### Crystals that contain oxygen and their calculated density and volume per atom

These 9 crystals that contain oxygen are listed with their density and volume per atom, which we calculated with SevenNet-0 in SevenNet.

| crystal | structure | density (g/cm³) | volume per atom (Å³) |
|---|---|---|---|
| BaBiO3 | cubic perovskite | 7.5 | 17.37 |
| KNbO3 | R-3 | 3.8 | 15.89 |
| BaCaSnO4 | Cmc2_1 | 5.4 | 15.69 |
| HfTiPb2O6 | I4mm | 8.9 | 13.74 |
| Nb2O5 | Pmm2 | 4.8 | 13.04 |
| KBe2BO3F2 | R-3c | 2.3 | 12.30 |
| EuTiO3 | cubic perovskite | 6.8 | 12.19 |
| KTi2BiO6 | I-42m | 6.0 | 12.08 |
| ScZn2Al3O8 | R-3m | 4.4 | 10.34 |

Sorting by volume per atom does not put the density in any recognisable order. The density is the mean atomic mass over the volume per atom. For masses in u and volumes in Å³, the factor 1.6605 converts the ratio to g/cm³.

The volume per atom barely separates KBe2BO3F2 (12.30 Å³) from EuTiO3 (12.19 Å³). The density does: 2.3 g/cm³ against 6.8 g/cm³. The largest volume per atom belongs to BaBiO3, at 17.37 Å³, and the smallest volume per atom to ScZn2Al3O8, at 10.34 Å³.

Calculations like these do not tell us whether all of these crystals can actually be made. Some of them exist only on paper.